## Calculated formation energy, density and volume per atom for crystals that contain hafnium

Values of formation energy, density and volume per atom for 10 crystals that contain hafnium are given below. They were computed with CP2K using PBEsol. The column for mean atomic mass is computed from the formula alone.

| crystal | structure | mean atomic mass (u) | formation energy (eV/atom) | density (g/cm³) | volume per atom (Å³) |
|---|---|---|---|---|---|
| HfO2 | Pca2_1 | 70.16 | -3.721 | 10.7 | 10.86 |
| HfTa3O8 | C2/m | 70.78 | -2.930 | 10.0 | 11.73 |
| Zr2HfPb3O9 | P3m1 | 75.10 | -2.571 | 8.7 | 14.39 |
| HfTiPb2O6 | P4/mmm | 73.68 | -2.541 | 9.3 | 13.14 |
| Hf2GeSnO8 | Pm | 56.36 | -2.538 | 8.4 | 11.16 |
| HfVN2 | R3m | 64.36 | -1.287 | 8.5 | 12.57 |
| Hf3PbSe8 | Cmmm | 114.54 | -0.863 | 7.0 | 27.32 |
| HfPt2Sn | Heusler | 171.84 | -0.686 | 15.7 | 18.14 |
| HfGe2N4 | Pm | 54.25 | -0.616 | 6.5 | 13.89 |
| HfRuSi | half-Heusler | 102.55 | -0.427 | 9.5 | 17.95 |

- Of all entries, HfRuSi has the highest formation energy, at -0.427 eV/atom, and HfO2 the lowest, at -3.721 eV/atom.
- Formation energy and volume per atom tend to rise together across the table.
- One exception: formation energy is -1.287 eV/atom for HfVN2 and -2.571 eV/atom for Zr2HfPb3O9, while volume per atom is 12.57 Å³ for HfVN2 and 14.39 Å³ for Zr2HfPb3O9, so the volume per atom of HfVN2 is smaller despite its higher formation energy.
- Likewise, HfGe2N4 (formation energy -0.616 eV/atom, volume per atom 13.89 Å³) and Hf3PbSe8 (formation energy -0.863 eV/atom, volume per atom 27.32 Å³) do not follow the tendency: HfGe2N4 has the higher formation energy, but its volume per atom is smaller.